Table of minimum optical phonon frequency and Fermi velocity for crystals that contain cadmium

This table holds 13 crystals that contain cadmium. For each one it gives the minimum optical phonon frequency and Fermi velocity, as calculated with LDA in SIESTA.

```
crystal                min. optical phonon at Γ (cm⁻¹)  mean Fermi velocity (×10⁵ m/s)
CdCuO2 (P-4m2)                                   144.1                             5.0
Cd2Pt (antifluorite)                             142.8                            10.9
CdCuSb (half-Heusler)                            130.0                             9.0
LiCdPtSn (F-43m)                                 120.2                            10.4
CdAuSb (half-Heusler)                            117.8                             9.5
CdAgSb (half-Heusler)                            110.5                             9.5
AlCd (Fd-3m)                                     103.8                            12.9
In2Cd (antifluorite)                              95.6                            13.5
CdGeSe (P3m1)                                     95.3                             7.2
CdCoO2 (P-4m2)                                    90.6                             1.6
Li2CdPb (Heusler)                                 85.3                            11.0
InCd3 (Cu3Au type)                                72.5                            14.9
CdGeN2 (R-3m)                                     71.7                             2.7
```

The minimum optical phonon frequency ranges from 71.7 cm⁻¹ for CdGeN2 to 144.1 cm⁻¹ for CdCuO2. For these crystals, the minimum optical phonon frequency and the Fermi velocity do not seem to be related. Compare In2Cd with CdGeSe. Their minimum optical phonon frequency is close, 95.6 cm⁻¹ and 95.3 cm⁻¹. But the Fermi velocity is 13.5 ×10⁵ m/s for In2Cd and 7.2 ×10⁵ m/s for CdGeSe.